Listed here are 15 crystals that contain ruthenium with their density of states near the Fermi level, net spin moment per atom and degree of spin polarisation near the Fermi level, as calculated with LDA in VASP 6.6.1. The structures used here had been relaxed beforehand with PBEsol, not with the method of the calculations themselves. Mean atomic masses are taken from the formula of each crystal. They are not calculated results.

```json
[
  {"crystal": "Co3RuSi4", "structure": "R3", "DOS within 0.2 eV of the Fermi level (states/eV per atom)": 0.70, "net moment per atom (μB)": 0.057, "degree of spin polarisation (%)": 14.77, "mean atomic mass (u)": 48.8},
  {"crystal": "La2AlRuO6", "structure": "I4/m", "DOS within 0.2 eV of the Fermi level (states/eV per atom)": 0.47, "net moment per atom (μB)": 0.099, "degree of spin polarisation (%)": 68.64, "mean atomic mass (u)": 50.2},
  {"crystal": "Ce2AlRuO6", "structure": "P4/mmm", "DOS within 0.2 eV of the Fermi level (states/eV per atom)": 1.41, "net moment per atom (μB)": 0.127, "degree of spin polarisation (%)": 81.67, "mean atomic mass (u)": 50.4},
  {"crystal": "BaSrRu2O6", "structure": "Fm-3m", "DOS within 0.2 eV of the Fermi level (states/eV per atom)": 0.81, "net moment per atom (μB)": 0.205, "degree of spin polarisation (%)": 7.88, "mean atomic mass (u)": 52.3},
  {"crystal": "BaSrRu2O6", "structure": "Imm2", "DOS within 0.2 eV of the Fermi level (states/eV per atom)": 0.72, "net moment per atom (μB)": 0.265, "degree of spin polarisation (%)": 3.95, "mean atomic mass (u)": 52.3},
  {"crystal": "Co3RuSi3Ge", "structure": "R3", "DOS within 0.2 eV of the Fermi level (states/eV per atom)": 0.71, "net moment per atom (μB)": 0.082, "degree of spin polarisation (%)": 20.77, "mean atomic mass (u)": 54.3},
  {"crystal": "Sr2TaRuO6", "structure": "P4/mmm", "DOS within 0.2 eV of the Fermi level (states/eV per atom)": 0.36, "net moment per atom (μB)": 0.076, "degree of spin polarisation (%)": 11.34, "mean atomic mass (u)": 55.3},
  {"crystal": "Ba2TaRuO6", "structure": "Fm-3m", "DOS within 0.2 eV of the Fermi level (states/eV per atom)": 0.39, "net moment per atom (μB)": 0.095, "degree of spin polarisation (%)": 51.89, "mean atomic mass (u)": 65.3},
  {"crystal": "ScRuBi2O6", "structure": "R3", "DOS within 0.2 eV of the Fermi level (states/eV per atom)": 0.46, "net moment per atom (μB)": 0.100, "degree of spin polarisation (%)": 76.47, "mean atomic mass (u)": 66.0},
  {"crystal": "FeRuBi2O6", "structure": "R3", "DOS within 0.2 eV of the Fermi level (states/eV per atom)": 0.75, "net moment per atom (μB)": 0.373, "degree of spin polarisation (%)": 8.31, "mean atomic mass (u)": 67.1},
  {"crystal": "AlGaCo2Cu2Ru2", "structure": "P4mm", "DOS within 0.2 eV of the Fermi level (states/eV per atom)": 1.29, "net moment per atom (μB)": 0.345, "degree of spin polarisation (%)": 33.00, "mean atomic mass (u)": 68.0},
  {"crystal": "LaMnRuSi2", "structure": "I-4m2", "DOS within 0.2 eV of the Fermi level (states/eV per atom)": 0.72, "net moment per atom (μB)": 0.473, "degree of spin polarisation (%)": 27.48, "mean atomic mass (u)": 70.2},
  {"crystal": "Ni6PtRu", "structure": "Pmm2", "DOS within 0.2 eV of the Fermi level (states/eV per atom)": 1.89, "net moment per atom (μB)": 0.387, "degree of spin polarisation (%)": 8.79, "mean atomic mass (u)": 81.0},
  {"crystal": "CoRu3", "structure": "P-6m2", "DOS within 0.2 eV of the Fermi level (states/eV per atom)": 0.97, "net moment per atom (μB)": 0.241, "degree of spin polarisation (%)": 4.95, "mean atomic mass (u)": 90.5},
  {"crystal": "MnPd2Pt2Ru3", "structure": "Pmmm", "DOS within 0.2 eV of the Fermi level (states/eV per atom)": 1.19, "net moment per atom (μB)": 0.123, "degree of spin polarisation (%)": 14.03, "mean atomic mass (u)": 120.1}
]
```

The density of states near the Fermi level ranges from 0.36 states/eV per atom for Sr2TaRuO6 to 1.89 states/eV per atom for Ni6PtRu. A larger net spin moment per atom mostly goes with a higher density of states near the Fermi level in this table. The density of states near the Fermi level of LaMnRuSi2 is lower than that of Ce2AlRuO6 (0.72 states/eV per atom against 1.41 states/eV per atom), even though LaMnRuSi2 has the larger net spin moment per atom (0.473 μB against 0.127 μB). Taking only the 8 crystals that contain oxygen, I get a mean density of states near the Fermi level of 0.67 states/eV per atom. For the rest the mean is 1.07 states/eV per atom.